# Computed densities of states near the Fermi level for crystals of space group P-3m1

Listed below are the densities of states near the Fermi level of 18 crystals of space group P-3m1, as calculated with PBE in CP2K. For the crystal structures, a prior relaxation with PBEsol was used. The column for mean atomic mass comes straight from the formula of each crystal, not from the calculations.

```
crystal,mean atomic mass (u),DOS within 0.2 eV of the Fermi level (states/eV per atom)
LuSc2N3,51.15,0.031
LiAgB2C2,26.74,0.037
LiInB2C2,27.90,0.175
HfWN2,97.59,0.221
HfTi2C2N,52.04,0.239
ZrHf2CN2,81.37,0.264
In2Au3,164.11,0.266
LiAuB2C2,41.59,0.270
AlCo2Si2,40.20,0.296
Ba2NbSiS6,58.80,0.306
Cu3AuSn4,107.81,0.320
VCo2Si6,37.48,0.379
MgHfIn2Se4,93.54,0.461
MgHfAg2Se4,91.80,0.465
CrMo3N4,49.48,0.573
Nb2VN3,46.46,0.603
Ta5VC4,100.37,0.633
ZrV2N3,39.19,0.688
```

The highest density of states near the Fermi level in the table belongs to ZrV2N3, at 0.688 states/eV per atom, and the lowest to LuSc2N3, at 0.031 states/eV per atom. Knowing the density of states near the Fermi level of a crystal here says little about its mean atomic mass.

For the crystals that contain vanadium, 4 in number, the mean density of states near the Fermi level is 0.576 states/eV per atom. The rest come to 0.280 states/eV per atom. For In2Au3 the density of states near the Fermi level is 0.266 states/eV per atom, for LiAuB2C2 it is 0.270 states/eV per atom, almost the same. The mean atomic mass differs clearly, with 164.11 u for In2Au3 and 41.59 u for LiAuB2C2.